The table lists the maximum atomic spin moment and mean nearest-neighbour distance of 17 films with (001) faces. All values were calculated with PBE in VASP.

| crystal | crystal structure | film | max. spin moment of an atom (μB) | mean nearest-neighbour distance (Å) |
|---|---|---|---|---|
| ErSb(001) | rock salt | 6.2 Å | 2.58 | 3.135 |
| LaGd2Se3(001) | – | 9 Å, Gd at the surface | 6.63 | 2.922 |
| LaMnSi2(001) | Cmcm | 4.0 Å | 3.23 | 2.568 |
| KFeSe2(001) | C2/c | 10.4 Å | 2.32 | 2.553 |
| Fe2Ru(001) | Fmmm | 12.4 Å | 2.80 | 2.499 |
| CoCu2(001) | I4/mmm | 16.8 Å | 1.67 | 2.493 |
| Fe2Ni(001) | I4/mmm | 16.6 Å | 2.80 | 2.487 |
| Co3Ir2(001) | Immm | 12.9 Å | 1.72 | 2.469 |
| Ti2Fe3(001) | – | 7 Å, Ti at the surface | 2.75 | 2.454 |
| TiVSi4(001) | P2/c | 6.1 Å | 1.09 | 2.451 |
| Co(001) | fcc | 8.8 Å | 1.84 | 2.449 |
| Fe2Co(001) | Fmmm | 18.1 Å | 2.70 | 2.437 |
| NaGdO2(001) | I4_1/amd | 5.3 Å | 6.76 | 2.281 |
| Sr2MnO4(001) | I4/mmm | 6.3 Å | 2.64 | 2.126 |
| GdTiN2(001) | – | 10 Å, Ti at the surface | 6.79 | 2.062 |
| CrFeNiO3(001) | – | 13 Å, Cr at the surface | 3.46 | 2.053 |
| FeB(001) | Cmcm | 8.8 Å | 1.79 | 1.942 |

Compare the maximum atomic spin moment with the mean nearest-neighbour distance. No clear pattern appears.